Calculations with LDA in Quantum ESPRESSO were carried out for 11 crystals that contain niobium. The table gives the resulting formation energy, mean nearest-neighbour distance and Fermi velocity.

```
crystal     structure  formation energy (eV/atom)  mean nearest-neighbour distance (Å)  mean Fermi velocity (×10⁵ m/s)
NbAl3          I4/mmm                      -0.441                                2.681                           2.955
NbRuSi   half-Heusler                      -0.325                                2.520                           3.298
NbN          wurtzite                      -1.101                                1.962                           3.346
ZrNbN2          P-6m2                      -1.835                                2.202                           4.420
ZrNbSi2          Pmmm                      -0.488                                2.637                           5.154
Nb2W           I4/mmm                      -0.046                                2.755                           5.621
NbWB2            Amm2                      -0.649                                2.094                           5.993
NbMo3          P4/mmm                      -0.088                                2.720                           7.289
TaNbSi2          Pmmm                      -0.334                                2.564                           7.383
TiNbN2         P4/mmm                      -1.805                                2.131                           8.129
NbWMo            Fmm2                      -0.073                                2.696                           8.249
```

The Fermi velocity and the formation energy do not appear to be related in any clear way here.